# Net spin moment per atom, density and mean nearest-neighbour distance of crystals that contain yttrium

The table below lists the net spin moment per atom, density and mean nearest-neighbour distance of 11 crystals that contain yttrium, calculated with LDA in VASP.

| crystal | structure | net moment per atom (μB) | density (g/cm³) | mean nearest-neighbour distance (Å) |
|---|---|---|---|---|
| DyY | CsCl type | 2.439 | 7.15 | 3.3604 |
| DyY | R-3m | 2.347 | 7.31 | 3.4255 |
| DyY | WC type | 2.320 | 7.24 | 3.4056 |
| Sm2YZn4Cd | R-3m | 1.497 | 7.76 | 2.9512 |
| GdYO3 | P3m1 | 1.400 | 7.40 | 2.2611 |
| YGa6Fe6 | Immm | 0.717 | 8.23 | 2.4886 |
| YCrO3 | R-3c | 0.600 | 6.03 | 1.9856 |
| BaYFeCuO5 | P4mm | 0.436 | 6.59 | 2.0387 |
| RbYCuN2 | P-4m2 | 0.051 | 4.47 | 2.3425 |
| Y2Ru2O7 | Fd-3m | 0.040 | 6.55 | 2.0141 |
| YNi2Pt3 | Cmmm | 0.000 | 14.13 | 2.5673 |

The largest net spin moment per atom belongs to DyY (CsCl type), and the smallest to YNi2Pt3. Crystals with a larger mean nearest-neighbour distance mostly have a larger net spin moment per atom as well. YNi2Pt3 and YCrO3 go against this: YNi2Pt3 has a mean nearest-neighbour distance of 2.5673 Å and YCrO3 one of 1.9856 Å, but the net spin moment per atom is 0.000 μB for YNi2Pt3 and 0.600 μB for YCrO3, so that of YNi2Pt3 is smaller. Averaged over the 3 crystals that contain dysprosium, the net spin moment per atom is 2.369 μB. For the rest it is 0.593 μB.

The volumes here come from LDA, which usually makes them slightly too small and the densities slightly too large.